Crystals that contain indium: formation energy, density, density of states near the Fermi level and volume per atom

Values for formation energy, density, density of states near the Fermi level and volume per atom of 9 crystals that contain indium come from PBE calculations run in VASP.

| crystal | formation energy (eV/atom) | density (g/cm³) | DOS within 0.2 eV of the Fermi level (states/eV per atom) | volume per atom (Å³) |
|---|---|---|---|---|
| InAu2Sb3 (P3m1) | 0.0610 | 7.60 | 0.55 | 31.8 |
| La2InAgSb4 (P-4m2) | -0.6586 | 7.28 | 0.43 | 28.1 |
| In2Cu2Bi (P3m1) | 0.1030 | 8.51 | 0.40 | 22.1 |
| InCd2C (Cmcm) | 0.8510 | 6.67 | 0.32 | 21.9 |
| InAgAu2 (P-6m2) | -0.0150 | 13.20 | 0.26 | 19.4 |
| InAg2Au (P4/mmm) | -0.0934 | 11.52 | 0.29 | 19.0 |
| YInCu2 (Heusler) | -0.3340 | 7.45 | 0.36 | 18.4 |
| InCuAg2 (Pmm2) | 0.0207 | 9.32 | 0.34 | 17.5 |
| Mg2InN (Cmcm) | -0.4482 | 4.23 | 0.16 | 17.4 |

InAu2Sb3 tops the table in volume per atom with 31.8 Å³, while Mg2InN sits at the bottom with 17.4 Å³. A larger volume per atom usually goes with a higher density of states near the Fermi level. One exception is InAgAu2. Its volume per atom is larger than that of InCuAg2 (19.4 Å³ vs 17.5 Å³), but its density of states near the Fermi level is lower (0.26 states/eV per atom vs 0.34 states/eV per atom). Similar volume per atom does not mean similar density of states near the Fermi level: InCuAg2 and Mg2InN have 17.5 Å³ and 17.4 Å³, but 0.34 states/eV per atom and 0.16 states/eV per atom.

Densities from PBE are usually slightly low, because the volumes it gives are slightly larger than measured.